**Table of crystals of two elements: formation energy, transverse speed of sound and bulk modulus**

Calculated formation energy, transverse speed of sound and bulk modulus are given for 9 crystals of two elements. The calculations were done with PET-OMat-S in UPET.

```
crystal    structure  formation energy (eV/atom)  transverse speed of sound (km/s)  bulk modulus (GPa)
ScAl3     Cu3Au type                     -0.4518                              4.47               83.43
ThFe2    cubic Laves                     -0.0126                              1.07               69.08
RhRu3     Cu3Au type                      0.0815                              3.86              284.17
TaIr5           C2/m                     -0.3633                              2.91              312.66
PtRu5          P-6m2                      0.0057                              3.20              284.23
FePt          P4/mmm                     -0.2334                              3.00              250.61
AgRu3         I4/mmm                      0.5484                              2.92              240.09
NiRu2           Immm                      0.0762                              3.38              250.98
PtW           P4/nmm                     -0.2011                              2.07              251.93
```

Of all entries, the formation energy of AgRu3 is highest (0.5484 eV/atom). That of ScAl3 is lowest (-0.4518 eV/atom). A clear link between formation energy and transverse speed of sound is not seen here. The crystals that contain ruthenium number 4. A mean formation energy of 0.1779 eV/atom is found for them, against -0.2524 eV/atom for the rest.